The table lists the gap between filled and empty levels and maximum atomic spin moment of 11 point defects in crystals that contain oxygen, calculated with BLYP in VASP. All crystal structures were relaxed beforehand with PBEsol.

| crystal | crystal structure | defect | gap between filled and empty levels (eV) | max. spin moment of an atom (μB) |
|---|---|---|---|---|
| MgSiO3 | C2/m | Mg-on-Si antisite, cell of 30 atoms | 0.000 | 0.5 |
| WMoO6 | P4mm | O vacancy (next to 1 W), cell of 31 atoms | 0.000 | 0.0 |
| NaLiNb2O6 | R3 | Li-on-Nb antisite (site 1 of 2), cell of 40 atoms | 0.000 | 0.7 |
| Zn3BeO4 | I-42m | Zn vacancy (site 1 of 2), cell of 31 atoms | 0.228 | 0.4 |
| ScFeO3 | R32 | Sc vacancy, cell of 39 atoms | 0.409 | 3.7 |
| ZrSO | P2_13 | 12.5% N | 0.000 | 0.3 |
| LaYO3 | P-3m1 | 5.56% N | 0.397 | 0.4 |
| ZrHfTiGeO8 | Pm | 12.5% N | 0.406 | 0.5 |
| CdSnO3 | R32 | Sn vacancy, cell of 29 atoms | 0.000 | 0.4 |
| SrTiO3 | P4/mmm | 25% V, +1.5% biaxial strain in the (001) plane | 0.000 | 0.7 |
| LiNbO3 | R3c | Nb vacancy, cell of 39 atoms | 0.000 | 0.8 |

The largest maximum atomic spin moment in the table is found for the Sc vacancy in ScFeO3, with 3.7 μB. The smallest maximum atomic spin moment is that of the O vacancy in WMoO6, with 0.0 μB. The data give no indication of a systematic dependence of the gap between filled and empty levels on the maximum atomic spin moment.